**Table of surface energy, work function and band gap for films that contain gallium**

We calculated the surface energy, work function and band gap of 8 films that contain gallium with PBEsol. The runs were done in GPAW 26.7.0. The table shows the results.

| crystal | crystal structure | film | surface energy (J/m²) | work function (eV) | band gap (eV) |
|---|---|---|---|---|---|
| GaSn2Pb2(100) | P2/c | 12.2 Å | 0.465 | 3.85 | 0.0 |
| GaInBi2(001) | P-4m2 | 19.2 Å | 0.287 | 4.34 | 0.0 |
| AlGaBSb3(11-20) | P3m1 | 6.2 Å | 0.420 | 4.48 | 0.0 |
| GaAlSb2(010) | Cm | 8.3 Å | 0.572 | 4.56 | 0.0 |
| AlGa3Sb4(010) | Cm | 6.5 Å | 0.600 | 4.69 | 0.0 |
| Ga3Sb2As(100) | Imm2 | 6.3 Å | 0.614 | 4.77 | 0.0 |
| Al2GaNi2(11-20) | P3m1 | 8.0 Å | 1.762 | 4.79 | 0.0 |
| Be2GaCo4Ge(11-20) | R-3m | 3.8 Å | 2.407 | 4.93 | 0.0 |

Crystals with a larger work function mostly have a higher surface energy. GaInBi2(001) is an exception. Its work function is larger than that of GaSn2Pb2(100) (4.34 eV against 3.85 eV). But its surface energy is lower: 0.287 J/m² against 0.465 J/m².